**Results for crystals of space group P3m1: effective electron masses**

Entries: 14 crystals of space group P3m1. Columns: effective electron masses, as calculated with PBEsol+D3(BJ) in GPAW. The crystal structures had been relaxed with PBEsol before these calculations. The mean atomic mass is not a calculated result. It follows from the formula.

| crystal | electron mass (mₑ) | mean atomic mass (u) |
|---|---|---|
| ZnSiN2 | 0.226 | 30 |
| MgZn2O3 | 0.237 | 34 |
| CaBeSeS | 0.266 | 40 |
| Al2InP3 | 0.341 | 44 |
| BeCdSeS | 0.148 | 58 |
| MgCdSeS | 0.161 | 62 |
| AlGa2As3 | 0.060 | 65 |
| Al2InAs3 | 0.065 | 66 |
| ZnHgS2 | 0.070 | 83 |
| MgZn2BeTe4 | 0.127 | 84 |
| Al2InSb3 | 0.051 | 89 |
| ZnBeCdTe3 | 0.108 | 95 |
| MgBeCd2Te4 | 0.114 | 96 |
| MgZnCdTe3 | 0.095 | 97 |

Crystals with a larger effective electron mass mostly have a lower mean atomic mass. Not every pair follows this. For MgBeCd2Te4 the effective electron mass is 0.114 mₑ, for AlGa2As3 it is 0.060 mₑ, yet the mean atomic mass of MgBeCd2Te4, at 96 u, is higher than the 65 u of AlGa2As3. Along Al2InP3 0.341 mₑ, Al2InAs3 0.065 mₑ, Al2InSb3 0.051 mₑ, one element moves down its group and the effective electron mass falls at each step.

Some of these crystals exist only on paper, and the calculations do not tell which of them can be made.